Record of density of states near the Fermi level and Fermi velocity for crystals that contain carbon

The table below lists the density of states near the Fermi level and Fermi velocity of 8 crystals that contain carbon, all calculated with r2SCAN+rVV10 in the unnamed plane-wave code.

```
crystal          DOS within 0.2 eV of the Fermi level (states/eV per atom)  mean Fermi velocity (×10⁵ m/s)
TaC (NiAs type)                                                      0.354                           5.243
Ti2CN (R-3m)                                                         0.317                           6.277
TiVCN (R3m)                                                          0.408                           4.385
SnC (WC type)                                                        0.433                           8.340
SiSnPbC (R3m)                                                        0.340                           8.608
TaVC2 (P4/mmm)                                                       0.479                           5.449
TaC (rock salt)                                                      0.296                          10.257
HfSiSnC (R3m)                                                        0.512                           3.648
```

In most cases, a crystal with a higher Fermi velocity showed a lower density of states near the Fermi level. SnC and TaC (NiAs type) were one exception. Although SnC had the higher Fermi velocity (8.340 ×10⁵ m/s, against 5.243 ×10⁵ m/s for TaC (NiAs type)), its density of states near the Fermi level of 0.433 states/eV per atom was higher than the 0.354 states/eV per atom of TaC (NiAs type). The Fermi velocity ranged from 3.648 ×10⁵ m/s for HfSiSnC up to 10.257 ×10⁵ m/s for TaC (rock salt).